The data set covers 10 point defects in crystals that contain aluminium. For each of them the outward shift of the neighbours and gap between filled and empty levels were calculated in VASP with PBE, and the results are listed in the table.

```
crystal	crystal structure	defect	mean outward shift of neighbours (Å)	gap between filled and empty levels (eV)
AlSb	wurtzite	Sb vacancy, +1% biaxial strain in the (0001) plane, cell of 35 atoms	-0.292	0.000
AlAs	I-4m2	As vacancy, +1.5% biaxial strain in the (001) plane, cell of 31 atoms	-0.206	0.000
AlInCu2Se4	P-3m1	Al vacancy, cell of 31 atoms	0.132	0.000
Al3Sb2As	Imm2	Al-on-Sb antisite, −1% biaxial strain in the (001) plane, cell of 30 atoms	-0.085	0.000
AlGa2Sb3	P3m1	Al-on-Sb antisite (next to 3 Al and 1 Ga), cell of 24 atoms	-0.078	0.000
AlGa3O6	R3	Ga vacancy (site 3 of 3), cell of 39 atoms	0.161	0.000
AlGaIn4Sb6	Pm	In vacancy (site 4 of 4), cell of 23 atoms	-0.274	0.000
Al3Ga2Sb2As3	Cm	Al-on-Ga antisite (next to 3 As and 1 Sb), cell of 30 atoms	-0.008	0.402
AlGa2As2P	Imm2	Ga-on-Al antisite, cell of 30 atoms	0.007	0.979
LaScAl2O6	Imm2	Sc-on-La antisite, cell of 40 atoms	-0.214	3.606
```

The outward shift of the neighbours is largest for the Ga vacancy in AlGa3O6, with 0.161 Å, and smallest for the Sb vacancy in AlSb, with −0.292 Å. There is no evident connection between the gap between filled and empty levels and the outward shift of the neighbours of the crystals listed here.